# Calculated volume per atom and density of crystals of space group Pmmm

Below are the volume per atom and density of 9 crystals of space group Pmmm, obtained from r2SCAN calculations in the unnamed code.

```
crystal,volume per atom (Å³),density (g/cm³)
Na3InSe2,31.5,3.006
Mg3ZnO4,9.4,4.465
CoNiPd4Sn2,15.1,10.739
Sn2Pb2Te3Se,32.3,7.154
Na3InO2,17.0,3.507
ZrTi3N4,10.2,5.917
Fe2Co3Ni3,10.9,8.842
ZnInCuSb2,22.9,7.072
Na3InS2,27.8,2.471
```

Among these crystals, the volume per atom is largest for Sn2Pb2Te3Se (32.3 Å³) and smallest for Mg3ZnO4 (9.4 Å³). No consistent trend links the volume per atom to the density here. Dividing the mean atomic mass in u by the volume per atom in Å³ and multiplying by 1.6605 yields the density in g/cm³. Replacing one element by its heavier group neighbours raises the volume per atom at every step: Na3InO2 17.0 Å³, Na3InS2 27.8 Å³, Na3InSe2 31.5 Å³. Of the crystals listed, 4 contain indium. Their volume per atom averages 24.8 Å³, that of the others 15.6 Å³.